This table gives calculated values of Fermi velocities for 11 crystals that contain platinum. The calculations were done with TPSS in VASP. These calculations start from crystal structures that had been relaxed with another method, namely r2SCAN. The mean atomic mass is fixed by the formula alone, so it does not depend on the calculations.

| crystal | structure | mean atomic mass (u) | mean Fermi velocity (×10⁵ m/s) |
|---|---|---|---|
| Pt2SeS | P4/mmm | 125 | 10.53 |
| Pt2TeSe | P4/mmm | 149 | 10.51 |
| AlCuAgPt | Pmmm | 98 | 7.28 |
| Pt2SeO | P4/mmm | 121 | 7.23 |
| CoPtO2 | R-3m | 72 | 6.46 |
| PtB | Cmcm | 103 | 5.66 |
| ZrPt | CsCl type | 143 | 5.46 |
| PtSnO2 | R-3m | 86 | 4.37 |
| PtGeO2 | R-3m | 75 | 3.98 |
| PtRh2Mo | Pmm2 | 124 | 3.47 |
| VPt | Pmma | 123 | 3.17 |

The highest Fermi velocity in this table is that of Pt2SeS, 10.53 ×10⁵ m/s, while the lowest is that of VPt, 3.17 ×10⁵ m/s. Sorting the table by mean atomic mass does not put the Fermi velocity into any recognisable order. Pt2SeO and VPt have nearly the same mean atomic mass (121 u and 123 u), but their Fermi velocity differs clearly: 7.23 ×10⁵ m/s against 3.17 ×10⁵ m/s. The 3 crystals that contain selenium have a mean Fermi velocity of 9.42 ×10⁵ m/s, while the rest have a mean of 4.98 ×10⁵ m/s.